Values of density and volume per atom for 13 crystals of space group P-3m1 are given below. They were computed with VASP 6.6.1 using rev-vdW-DF2. Unlike the other columns, mean atomic mass does not come from the calculations but from the formula.

| crystal | mean atomic mass (u) | density (g/cm³) | volume per atom (Å³) |
|---|---|---|---|
| CaH2O2 | 15 | 2.30 | 10.71 |
| PtMoS4 | 70 | 6.34 | 18.30 |
| Ti2PtSe2S4 | 64 | 5.35 | 19.91 |
| Pt2Se3S | 110 | 9.09 | 20.07 |
| GeP | 52 | 4.20 | 20.47 |
| TiReSe4 | 92 | 7.16 | 21.26 |
| NbWSe4 | 99 | 7.70 | 21.29 |
| TaPt2Se6 | 116 | 8.82 | 21.86 |
| VSn2Se6 | 85 | 5.83 | 24.13 |
| PtSn4Se10 | 97 | 6.48 | 24.92 |
| ZrSn3Se8 | 90 | 5.73 | 26.05 |
| Ga2GeSb2Te7 | 112 | 6.43 | 29.04 |
| TiSnTe4 | 113 | 6.35 | 29.49 |

In most cases, the larger the volume per atom, the higher the mean atomic mass. VSn2Se6 and Pt2Se3S do not follow this tendency. The volume per atom of VSn2Se6 is larger (24.13 Å³ vs. 20.07 Å³), yet its mean atomic mass is lower than that of Pt2Se3S (85 u vs. 110 u). Likewise, ZrSn3Se8 (volume per atom 26.05 Å³, mean atomic mass 90 u) and NbWSe4 (volume per atom 21.29 Å³, mean atomic mass 99 u) do not follow the tendency: ZrSn3Se8 has the larger volume per atom, but its mean atomic mass is lower.